## Computed densities of states near the Fermi level of crystals that contain antimony

The table below lists the densities of states near the Fermi level of 9 crystals that contain antimony, calculated with rSCAN in VASP. The structures were not relaxed in these runs. They had been relaxed earlier with PBEsol. The mean atomic mass listed was obtained from the formula of each crystal.

| crystal | mean atomic mass (u) | DOS within 0.2 eV of the Fermi level (states/eV per atom) |
|---|---|---|
| B3Sb2N5 (R3m) | 35 | 0.267 |
| Ga2Sb2P3Cl3 (Pmm2) | 58 | 0.285 |
| Ga2SbP (P3m1) | 73 | 0.026 |
| MgSiSb2 (P4/mmm) | 74 | 0.500 |
| CuSiSb2 (P4/mmm) | 84 | 0.469 |
| NiCuSb2 (P-3m1) | 91 | 0.342 |
| CdSiSb2 (P4/mmm) | 96 | 0.451 |
| AlIn3Sb4 (Pmmm) | 107 | 0.436 |
| EuAuSb (P6_3/mmc) | 157 | 0.641 |

The density of states near the Fermi level ranged from 0.026 states/eV per atom for Ga2SbP to 0.641 states/eV per atom for EuAuSb. As a rule, where the mean atomic mass was higher, the density of states near the Fermi level was higher too. AlIn3Sb4 and MgSiSb2 went against this trend. AlIn3Sb4 had the higher mean atomic mass of the two (107 u against 74 u), yet its density of states near the Fermi level was lower: 0.436 states/eV per atom against 0.500 states/eV per atom.